## Results for crystals of the ReO3 type (transverse speed of sound, density and volume per atom)

What follows are calculated transverse speed of sound, density and volume per atom for 6 crystals of the ReO3 type. I did the calculations in VASP 6.6.1 at the r2SCAN level.

```
crystal	transverse speed of sound (km/s)	density (g/cm³)	volume per atom (Å³)
WS3	3.133	4.6	25.3
MoO3	5.286	4.4	13.6
ScF3	4.116	2.6	16.5
WSe3	2.376	5.9	29.5
ReO3	4.253	7.3	13.4
WO3	4.409	7.0	13.7
```

As far as I can see, transverse speed of sound tends to drop as volume per atom rises in this set. Compare MoO3 with ReO3. The volume per atom of MoO3 is 13.6 Å³, that of ReO3 13.4 Å³, but the transverse speed of sound of MoO3, 5.286 km/s, is higher than that of ReO3, 4.253 km/s. The 3 crystals that contain oxygen have a mean transverse speed of sound of 4.649 km/s. For the others it is 3.208 km/s.